**Computed maximum atomic spin moment, density of states near the Fermi level and work function of films with (100) faces that contain aluminium**

I computed maximum atomic spin moment, density of states near the Fermi level and work function for 12 films with (100) faces that contain aluminium with PBE, using the unnamed plane-wave code. The results are in the table.

| crystal | crystal structure | film | max. spin moment of an atom (μB) | DOS within 0.2 eV of the Fermi level (states/eV per atom) | work function (eV) |
|---|---|---|---|---|---|
| Mn2AlB2(100) | Cmmm | 10.1 Å | 2.6 | 0.507 | 4.509 |
| Mn4Al2SbAs(100) | – | 10 Å, As at the surface | 3.3 | 0.654 | 4.195 |
| Al4Co2Cu3(100) | – | 9 Å, Co at the surface | 0.6 | 0.684 | 4.719 |
| Mn2AlAs(100) | P2_1 | 14.1 Å | 2.8 | 0.692 | 4.232 |
| Mn4Al2BiSb(100) | – | 10 Å, Bi at the surface | 3.3 | 0.745 | 4.031 |
| Mn2AlSb(100) | P2_1 | 4.9 Å | 3.3 | 0.786 | 4.268 |
| Mn4Al2PbSb(100) | – | 10 Å, Pb at the surface | 3.3 | 0.793 | 4.131 |
| Y5Mn5Al3Pb2(100) | – | 10 Å, Pb at the surface | 2.7 | 0.945 | 3.638 |
| AlFe6AsN2(100) | I-42m | 7.8 Å | 1.8 | 0.945 | 4.181 |
| TiAl2Ni(100) | I4/mmm | 6.5 Å | 0.6 | 0.953 | 4.200 |
| YMnAl(100) | – | 10 Å, Al at the surface | 2.7 | 0.974 | 3.672 |
| Y5Mn5Al3Ga2(100) | – | 10 Å, Ga at the surface | 2.9 | 1.002 | 3.653 |

Where the density of states near the Fermi level is higher, the work function is mostly smaller. Compare TiAl2Ni(100) and Mn4Al2BiSb(100). The density of states near the Fermi level of TiAl2Ni(100) is higher (0.953 states/eV per atom against 0.745 states/eV per atom), but its work function, 4.200 eV, is larger than that of Mn4Al2BiSb(100), 4.031 eV. The density of states near the Fermi level ranges from 0.507 states/eV per atom for Mn2AlB2(100) to 1.002 states/eV per atom for Y5Mn5Al3Ga2(100).